We calculated the net spin moments per atom of 10 crystals that contain nickel. The method was r2SCAN. The calculations ran in VASP 6.6.1. The structures used here come from an earlier relaxation with PBEsol. Note the difference between the columns. The mean atomic mass follows from the formula, not from the calculations.

```
crystal,structure,net moment per atom (μB),mean atomic mass (u)
NiO,R-3m,0.0,37
Al2Ni9Ge,P-3m1,0.2,55
Al4Co3Ni,Im-3m,0.2,43
Co6Ni2SiGe3,P3m1,0.4,60
GeNi2O4,spinel,0.6,36
Ni3Pd,Fm-3m,0.6,71
CoNiCu2,Pmmm,0.6,61
CoNi2Cu2,I4/mmm,0.6,61
MnNi9Pt2,P-3m1,0.9,81
MnFeNiPt,Cmmm,2.0,91
```

- Crystals with a larger net spin moment per atom mostly have a higher mean atomic mass as well.
- Not every pair follows the trend. For GeNi2O4, the net spin moment per atom is 0.6 μB and the mean atomic mass is 36 u. For Al2Ni9Ge, they are 0.2 μB and 55 u. So GeNi2O4 has the larger net spin moment per atom but the lower mean atomic mass.
- The net spin moment per atom ranges from 0.0 μB for NiO to 2.0 μB for MnFeNiPt.